**Lattice parameter a, minimum direct gap and density of crystals of space group P3_221**

Below are the lattice parameter a, minimum direct gap and density of 7 crystals of space group P3_221. They were calculated with VASP, using r2SCAN. The mean atomic mass required no calculation. It was determined from the formula of each crystal.

```
crystal  a (Å)  minimum direct gap (eV)  density (g/cm³)  mean atomic mass (u)
CO2       4.03                      7.1              3.4                 14.67
SiO2      4.93                      6.9              2.6                 20.03
TiO2      5.72                      4.0              2.2                 26.62
SiSe2     6.07                      2.2              4.0                 62.01
HgSe      4.41                      1.3              8.3                139.78
HgTe      4.67                      1.1              8.3                164.09
Te        4.60                      0.5              5.9                127.60
```

Of the entries, 3 contain oxygen. Their mean density was 2.7 g/cm³, compared with 6.6 g/cm³ for the others. As a tendency, the density was higher for crystals with a higher mean atomic mass. One exception was TiO2: its mean atomic mass was higher than that of CO2 (26.62 u against 14.67 u), yet its density was lower (2.2 g/cm³ against 3.4 g/cm³). For TiO2 the atoms were heavier on average than for CO2, but they took up more room (19.77 Å³ against 7.16 Å³), and this made TiO2 the less dense one.